### Computed density, elastic constant C33 and elastic constant C13 for a set of crystals of space group P3m1

We start with 12 crystals of space group P3m1. Their density, elastic constant C33 and elastic constant C13 were calculated with PET-MAD-S 1.6+D3(BJ) in UPET, and the table shows the results.

| crystal | density (g/cm³) | C33 (GPa) | C13 (GPa) |
|---|---|---|---|
| Cd2BrCl3 | 4.4 | 25 | 11 |
| In2TeSe | 5.6 | 37 | 13 |
| CuBiAsCl | 5.9 | 38 | 7 |
| Sn3SeS5 | 4.7 | 38 | 13 |
| Ga8Te2Se5S | 5.1 | 40 | 10 |
| Zr3TiSe4S4 | 4.6 | 40 | 11 |
| Ga2In2TeSe3 | 5.4 | 42 | 11 |
| CuBiSbCl | 6.1 | 57 | 21 |
| Mg3Se2S | 2.9 | 88 | 33 |
| Al3Sb2As | 4.1 | 116 | 30 |
| SiPbC2 | 7.6 | 289 | 55 |
| AlGaInN3 | 5.7 | 392 | 93 |

SiPbC2 stands out with the highest density in the table (7.6 g/cm³), while the lowest density belongs to Mg3Se2S (2.9 g/cm³). If you compare the density with the elastic constant C33 crystal by crystal, no clear trend appears. If we separate out the 4 crystals that contain sulfur, their density averages 4.3 g/cm³, against 5.6 g/cm³ for the others.